Minimum direct gaps for a set of crystals of space group P3m1 that contain arsenic

Using LAK in VASP, we obtained the minimum direct gaps of 15 crystals of space group P3m1 that contain arsenic. The table shows them. All geometries had been optimized with PBEsol before this work. The mean atomic mass follows directly from the composition. It is not computed.

```
crystal     minimum direct gap (eV)  mean atomic mass (u)
AlIn2SbAs2                     0.21                    88
GaIn2As3                       0.43                    87
GaInAs2                        0.46                    84
In3AsP2                        1.17                    80
Ga3SbAs2                       0.24                    80
AlGaSbAs                       0.93                    73
B3BiSbAs                       0.94                    73
AlGaInAs3                      1.01                    73
Al3Sb2As                       1.08                    67
AlIn2AsP2                      1.62                    66
AlGa2As3                       1.63                    65
GaAlAs2                        1.73                    62
Al2In2AsP3                     2.25                    56
AlGa2AsP2                      2.19                    51
Al2Ga2AsP3                     2.18                    45
```

The mean atomic mass largely runs against the minimum direct gap. Crystals with a larger minimum direct gap mostly show a lower mean atomic mass. An exception is In3AsP2. Its minimum direct gap of 1.17 eV is larger than the 0.93 eV of AlGaSbAs. Its mean atomic mass of 80 u is higher than the 73 u of AlGaSbAs. Another exception involves Al2In2AsP3 and Al2Ga2AsP3. Al2In2AsP3 has the larger minimum direct gap, with 2.25 eV compared with 2.18 eV for Al2Ga2AsP3. Even so, its mean atomic mass of 56 u is higher than the 45 u of Al2Ga2AsP3. For the 5 crystals that contain phosphorus, the minimum direct gap averages 1.88 eV. The remaining crystals average 0.87 eV.